### Films with (001) faces and their surface energy, mean nearest-neighbour distance and work function

The table lists 8 films with (001) faces together with their surface energy, mean nearest-neighbour distance and work function, as calculated with rev-vdW-DF2 in CP2K 2026.2.

```
crystal	crystal structure	film	surface energy (J/m²)	mean nearest-neighbour distance (Å)	work function (eV)
ZrN(001)	rock salt	4.6 Å	1.8	2.232	2.854
VPt2(001)	Immm	12.6 Å	2.7	2.694	5.453
WSi2(001)	I4/mmm	15.6 Å	2.7	2.590	4.676
IrGe(001)	Pnma	12.5 Å	1.7	2.491	4.821
CuAgAu2Sn2(001)	Immm	13.5 Å	0.7	2.791	4.480
Hf2TaC3(001)	Immm	14.5 Å	3.8	2.221	3.571
Zr2N(001)	rutile	4.9 Å	2.3	2.134	3.518
ScN(001)	rock salt	13.6 Å	1.5	2.209	3.820
```

- On the whole, the work function follows the mean nearest-neighbour distance upward, although some crystals may not fit the trend.
- The trend does not hold for ZrN(001) compared with ScN(001). With 2.232 Å against 2.209 Å, ZrN(001) has the larger mean nearest-neighbour distance, but its work function of 2.854 eV is smaller than that of ScN(001), which is 3.820 eV.
- At the top end of the mean nearest-neighbour distance column is CuAgAu2Sn2(001) (2.791 Å), and at the bottom end is Zr2N(001) (2.134 Å).